### A comparison of lattice parameter a, degree of spin polarisation near the Fermi level and maximum atomic spin moment among crystals of the NiAs type

The table below lists the lattice parameter a, degree of spin polarisation near the Fermi level and maximum atomic spin moment of 6 crystals of the NiAs type, all calculated with LDA in GPAW 26.7.0.

\begin{tabular}{lrrr}
\hline
crystal & a (Å) & degree of spin polarisation (\%) & max. spin moment of an atom (μB) \\
\hline
MnBi & 4.134 & 23 & 2.961 \\
CoPt & 2.653 & 62 & 1.825 \\
CoAg & 2.640 & 75 & 1.616 \\
CoCu & 2.432 & 62 & 1.429 \\
FeSb & 3.885 & 28 & 0.985 \\
CoPd & 2.624 & 72 & 1.844 \\
\hline
\end{tabular}

Sorting the crystals by degree of spin polarisation near the Fermi level reveals a general tendency for the lattice parameter a to be smaller where the degree of spin polarisation near the Fermi level is higher. Comparing CoAg with CoCu shows a departure from the tendency: CoAg has the higher degree of spin polarisation near the Fermi level (75 % versus 62 %) but the larger lattice parameter a (2.640 Å versus 2.432 Å).